## Computed elastic constant C11, Poisson's ratio and bulk modulus of crystals that contain silicon

Scope: 12 crystals that contain silicon. Quantities: elastic constant C11, Poisson's ratio and bulk modulus. All were calculated with PET-OMAD-S in UPET 0.3.1.

| crystal | C11 (GPa) | Poisson's ratio | bulk modulus (GPa) |
|---|---|---|---|
| SrCo2Si2 (I4/mmm) | 209.67 | 0.1873 | 88 |
| HfSi5C6 (R3) | 371.83 | 0.2404 | 194 |
| ZnSiBiAs (R3m) | 99.91 | 0.2991 | 49 |
| SiGe (wurtzite) | 143.62 | 0.2457 | 77 |
| Zn2Si (antifluorite) | 93.05 | 0.4480 | 86 |
| Si6GeC7 (R3m) | 456.09 | 0.1797 | 208 |
| Si3C5 (P-43m) | 461.72 | 0.1278 | 232 |
| Hf3Si3N8 (P31c) | 211.08 | 0.3904 | 161 |
| Hf3Si3N8 (P-6) | 202.44 | 0.3490 | 151 |
| CaPd2Si2 (I4/mmm) | 159.47 | 0.3290 | 109 |
| TiSi (rock salt) | 280.56 | 0.3805 | 114 |
| SiGe3S8 (R-3m) | 122.34 | 0.2126 | 61 |

- In most cases, a higher elastic constant C11 goes with a higher bulk modulus.
- Compare SiGe3S8 and Zn2Si. Elastic constant C11: 122.34 GPa and 93.05 GPa. Bulk modulus: 61 GPa and 86 GPa. So SiGe3S8 has the higher elastic constant C11 but the lower bulk modulus.
- The 3 crystals that contain carbon have a mean elastic constant C11 of 429.88 GPa. The others average 169.13 GPa.